A survey of crystals that contain indium by calculated formation energy, maximum zone-centre phonon frequency without LO shift and Young's modulus

The table below collects the calculated formation energy, maximum zone-centre phonon frequency without LO shift and Young's modulus of 7 crystals that contain indium, obtained with PET-OMAD-S in UPET 0.3.1.

```
crystal     structure  formation energy (eV/atom)  max. phonon at Γ, no LO shift (cm⁻¹)  Young's modulus (GPa)
GaInSb2           R3m                      -0.081                                   201                   58.5
GaIn4As3N8       P3m1                       0.280                                   617                   71.8
AlIn2As2P        P3m1                      -0.263                                   350                   76.1
Ga2In2SbP3       Cmm2                      -0.190                                   317                   78.5
ScInN2         Pna2_1                      -0.892                                   605                  115.5
AlGa2In2N5      I-4m2                      -0.499                                   697                  193.8
Lu3InN4        I4/mmm                      -1.167                                   493                  280.4
```

At the top of the range in formation energy stands GaIn4As3N8 with 0.280 eV/atom, while Lu3InN4, with -1.167 eV/atom, sits at the bottom. In general, a higher Young's modulus goes with a lower formation energy, though not in every case. One exception is GaIn4As3N8: its Young's modulus is higher than that of GaInSb2 (71.8 GPa against 58.5 GPa), yet its formation energy, 0.280 eV/atom, is higher than that of GaInSb2, -0.081 eV/atom. Averaged over the 4 crystals that contain gallium, the formation energy comes to -0.122 eV/atom, while the others average -0.774 eV/atom.